## Computed net spin moment per atom and density of crystals that contain barium

The following table collects the calculated net spin moment per atom and density of 8 crystals that contain barium. The calculations were carried out in the unnamed code at the r2SCAN level.

```
crystal,structure,net moment per atom (μB),density (g/cm³)
Ba2GaFe3O8,P3,1.1,4.6
Ba2Fe2Se2Cl2O,I4/mmm,0.9,5.2
BaCaMn2O6,P4/mmm,0.6,5.7
BaY2NiO5,Immm,0.2,6.1
Ba2CoMoO6,Fm-3m,0.3,6.7
Ba3IrO6,C2/m,0.3,6.9
Ba2FeBiO6,Fm-3m,0.3,7.4
Ba2TaRuO6,P4/mmm,0.1,8.1
```

The net spin moment per atom and the density tend to move in opposite directions across the table. A counterexample is provided by Ba3IrO6 and BaY2NiO5. The net spin moment per atom is 0.3 μB for Ba3IrO6 and 0.2 μB for BaY2NiO5, so that of Ba3IrO6 is larger. The density is 6.9 g/cm³ for Ba3IrO6 and 6.1 g/cm³ for BaY2NiO5, so that of Ba3IrO6 is higher.